Calculations with PBEsol, carried out in CP2K, yielded the work function and density of states near the Fermi level of the 10 films with (11-20) faces that contain carbon shown in the table. The geometries were taken from an earlier relaxation with PBE.

```
crystal          crystal structure   film  work function (eV)  DOS within 0.2 eV of the Fermi level (states/eV per atom)
Nb2C(11-20)              CdI2 type  4.7 Å               3.566                                                      0.845
HfTiCN(11-20)                  R3m  4.7 Å               3.585                                                      0.337
GePb3C2(11-20)                P3m1  6.0 Å               3.627                                                      0.206
TiNbInC(11-20)               P-6m2  7.9 Å               3.669                                                      0.550
TiWC(11-20)                   P3m1  7.5 Å               3.713                                                      0.812
HfNb2VC4(11-20)                R3m  4.7 Å               4.053                                                      0.563
HfVWC3(11-20)                 P3m1  9.4 Å               4.164                                                      0.313
TaNbC2(11-20)                 R-3m  6.3 Å               4.371                                                      0.429
VWCN(11-20)                    R3m  4.6 Å               4.739                                                      0.564
WSiC2(11-20)                   R3m  4.7 Å               4.767                                                      0.448
```

The density of states near the Fermi level ranges from 0.206 states/eV per atom for GePb3C2(11-20) to 0.845 states/eV per atom for Nb2C(11-20). In the present data, the density of states near the Fermi level and the work function are not related in any evident way.